# Density, shear modulus and minimum optical phonon frequency in a set of crystals of four elements

Below are the density, shear modulus and minimum optical phonon frequency of 14 crystals of four elements. All values were calculated with SevenNet-0 in SevenNet.

| crystal | structure | density (g/cm³) | shear modulus (GPa) | min. optical phonon at Γ (cm⁻¹) |
|---|---|---|---|---|
| ScAl2InO6 | P-3m1 | 4.699 | 85.2 | 107.13 |
| Li4AuPd3Pb4 | C222 | 8.832 | 4.6 | 17.56 |
| Al5NiCu2Rh2 | C2/m | 6.180 | 32.5 | 79.59 |
| Sr2IrSnO6 | P4/mmm | 7.239 | 64.5 | −77.15 |
| Y2Sc3InN6 | Cm | 5.498 | 91.7 | 108.61 |
| NaCo5O3F5 | Cm | 4.488 | 20.9 | 67.06 |
| Lu4PClO4 | C2/m | 8.329 | 36.1 | −50.27 |
| Mg2SiGeO6 | R3 | 4.249 | 93.7 | 222.57 |
| ScMnNi2P2 | Pmn2_1 | 6.053 | 52.0 | 105.22 |
| Ba2RuSnO6 | Fm-3m | 6.892 | 63.5 | 36.06 |
| HfSi2SnO8 | I-4 | 6.678 | 85.9 | 147.02 |
| HfNbCo2Si2 | Pmc2_1 | 8.819 | 55.1 | 89.89 |
| ScAl2GaSb4 | P4/mmm | 5.542 | 17.4 | 13.76 |
| Hf2TiNbO8 | P1 | 7.766 | 74.6 | 101.04 |

The minimum optical phonon frequency and the shear modulus tend to rise together: a higher minimum optical phonon frequency usually goes with a higher shear modulus. Compared with Sr2IrSnO6, Al5NiCu2Rh2 has a higher minimum optical phonon frequency (79.59 cm⁻¹ against −77.15 cm⁻¹) but a lower shear modulus (32.5 GPa against 64.5 GPa), which runs against the trend. The highest minimum optical phonon frequency belongs to Mg2SiGeO6, at 222.57 cm⁻¹, while Sr2IrSnO6 has the lowest, at −77.15 cm⁻¹.

A negative entry in this phonon table represents an imaginary frequency. Where one appears, the structure cannot be stable in the given form. Calculations of this kind cannot tell whether every crystal in this list can actually be made. Some are known only on paper.